For 9 crystals of space group P6_3/mmc that contain carbon, the elastic constant C11, volume per atom and elastic constant C12 were computed with MACE-MPA-0 using MACE, and the results are collected in the following table.

| crystal | C11 (GPa) | volume per atom (Å³) | C12 (GPa) |
|---|---|---|---|
| LaC6 | 530.35 | 10.8 | 41.9 |
| Ti2Al3C4 | 427.39 | 10.9 | 182.5 |
| AlW4C3 | 402.25 | 11.7 | 206.7 |
| Ti2RuC | 313.42 | 12.7 | 136.3 |
| Ti3AlC2 | 343.67 | 12.7 | 101.1 |
| Ti2TaC2 | 387.92 | 12.8 | 113.9 |
| Nb2RuC | 340.94 | 14.1 | 157.4 |
| Hf2RuC | 270.99 | 15.2 | 100.5 |
| Zr2RuC | 239.92 | 15.7 | 97.8 |

The smallest volume per atom was calculated for LaC6, 10.8 Å³, whereas Zr2RuC reaches the largest volume per atom in the set, 15.7 Å³. An inverse relation between elastic constant C11 and volume per atom is observed: a higher elastic constant C11 mostly goes with a smaller volume per atom.

A counterexample is Ti2TaC2, whose elastic constant C11 (387.92 GPa) is higher than that of Ti2RuC (313.42 GPa) but whose volume per atom (12.8 Å³) is larger than the value for Ti2RuC (12.7 Å³). The 4 crystals that contain ruthenium have a mean volume per atom of 14.4 Å³, against 11.8 Å³ for the rest. In Ti2RuC 12.7 Å³, Zr2RuC 15.7 Å³, Hf2RuC 15.2 Å³, where one element is exchanged for successive members of the same group, the volume per atom follows no consistent direction.